Calculated phonon-limited resistivity at 300 K, electron mean free path at 300 K and elastic constant C44 for crystals that contain iridium

This table collects calculated phonon-limited resistivity at 300 K, electron mean free path at 300 K and elastic constant C44 for 12 crystals that contain iridium. The method throughout is PBEsol, and the program is the unnamed code.

```
crystal      structure  resistivity from phonons at 300 K (μΩ cm)  electron mean free path at 300 K (nm)  C44 (GPa)
Al2CuIr         P4/mmm                                       11.6                                  17.06     118.56
Ir3Ru3W2         P-6m2                                       10.9                                  13.78     202.73
Sc3Al3Ga2Ir      P-62m                                       29.3                                   9.47      94.97
IrRu5              R32                                        7.2                                   8.42     197.21
AgIrRuMo          P3m1                                       15.0                                   5.90      65.13
CuPtIrRu          P3m1                                       14.4                                   4.80      67.52
CuIr3            P-6m2                                       14.5                                   4.22      92.09
Ta2Al3Ir      P6_3/mmc                                       48.9                                   3.93     120.88
Nb3Ir            Pm-3n                                       39.5                                   3.88      83.49
TiAl2Ir          I-4m2                                       43.5                                   3.30      86.69
TiIrWMo          F-43m                                       45.5                                   2.66     121.86
TiAlCuIr         F-43m                                       71.6                                   1.74     108.28
```

The highest phonon-limited resistivity at 300 K in the table belongs to TiAlCuIr (71.6 μΩ cm). The lowest phonon-limited resistivity at 300 K belongs to IrRu5 (7.2 μΩ cm). Broadly, the phonon-limited resistivity at 300 K moves against the electron mean free path at 300 K: a longer electron mean free path at 300 K mostly goes with a lower phonon-limited resistivity at 300 K. One exception is Sc3Al3Ga2Ir. Its electron mean free path at 300 K is longer than that of CuPtIrRu (9.47 nm against 4.80 nm), yet its phonon-limited resistivity at 300 K is higher (29.3 μΩ cm against 14.4 μΩ cm).